## A table of crystals that contain iron with their maximum atomic spin moment and density of states near the Fermi level

The table covers 15 crystals that contain iron. Its columns give the maximum atomic spin moment and density of states near the Fermi level, computed with WC in SIESTA.

| crystal | max. spin moment of an atom (μB) | DOS within 0.2 eV of the Fermi level (states/eV per atom) |
|---|---|---|
| SrFeO2 (P4/mmm) | 2.871 | 0.46 |
| Fe3CoB4 (Pm) | 1.310 | 0.68 |
| KFe2BiAs (I4mm) | 2.064 | 0.47 |
| FeCo (Cmme) | 2.503 | 1.05 |
| FeRh (CsCl type) | 3.176 | 0.97 |
| Sc2FeRuO6 (R3) | 3.561 | 0.51 |
| TaFe3 (Fm-3m) | 2.523 | 0.51 |
| FeNi (P2/m) | 2.586 | 0.77 |
| MnFeCo3Pt3 (R-3m) | 3.214 | 1.00 |
| FeCo3 (Pmmm) | 2.545 | 0.97 |
| In8CdFe (C222) | 2.071 | 0.57 |
| FeCoB2 (Pmc2_1) | 1.097 | 0.56 |
| FeNi (P4/mmm) | 2.589 | 0.60 |
| LaFeO3 (cubic perovskite) | 2.650 | 0.45 |
| Fe3Sn (Fm-3m) | 2.615 | 0.87 |

Do not look for a pattern between maximum atomic spin moment and density of states near the Fermi level here. The table shows none. FeNi (P4/mmm) and Fe3Sn have almost the same maximum atomic spin moment: 2.589 μB and 2.615 μB. Their density of states near the Fermi level differs clearly, 0.60 states/eV per atom against 0.87 states/eV per atom.